Table of density and volume per atom for crystals that contain barium

For 9 crystals that contain barium, the density and volume per atom given here come from PBE+U calculations run in the unnamed code.

```json
[
  {"crystal": "Ba2HfPbO6", "structure": "P4/mmm", "density (g/cm³)": 8.07, "volume per atom (Å³)": 15.554},
  {"crystal": "Ba2HfNbO6", "structure": "P4/mmm", "density (g/cm³)": 7.38, "volume per atom (Å³)": 14.448},
  {"crystal": "Ba2ZrHfO6", "structure": "P4/mmm", "density (g/cm³)": 7.09, "volume per atom (Å³)": 14.995},
  {"crystal": "Ba2HfTiO6", "structure": "P4/mmm", "density (g/cm³)": 7.07, "volume per atom (Å³)": 14.016},
  {"crystal": "Ba2HfTiO6", "structure": "Pmm2", "density (g/cm³)": 7.01, "volume per atom (Å³)": 14.145},
  {"crystal": "Ba2TiSnO6", "structure": "Pmm2", "density (g/cm³)": 6.40, "volume per atom (Å³)": 13.948},
  {"crystal": "Ba2ZrTiO6", "structure": "Pmm2", "density (g/cm³)": 5.93, "volume per atom (Å³)": 14.272},
  {"crystal": "BaSrZrTiO6", "structure": "F-43m", "density (g/cm³)": 5.58, "volume per atom (Å³)": 13.699},
  {"crystal": "BaSrTi2O6", "structure": "R3m", "density (g/cm³)": 5.41, "volume per atom (Å³)": 12.782}
]
```

The density tends to follow the volume per atom: a larger volume per atom usually comes with a higher density. Compare Ba2ZrTiO6 with Ba2HfTiO6 (P4/mmm): the volume per atom is 14.272 Å³ against 14.016 Å³, while the density is 5.93 g/cm³ against 7.07 g/cm³, so the density of Ba2ZrTiO6 is lower despite its larger volume per atom. The mean atomic mass in u over the volume per atom in Å³ gives the density up to a factor. That factor is 1.6605 for g/cm³. Ba2HfPbO6 has the highest density in the table (8.07 g/cm³), and BaSrTi2O6 has the lowest density (5.41 g/cm³).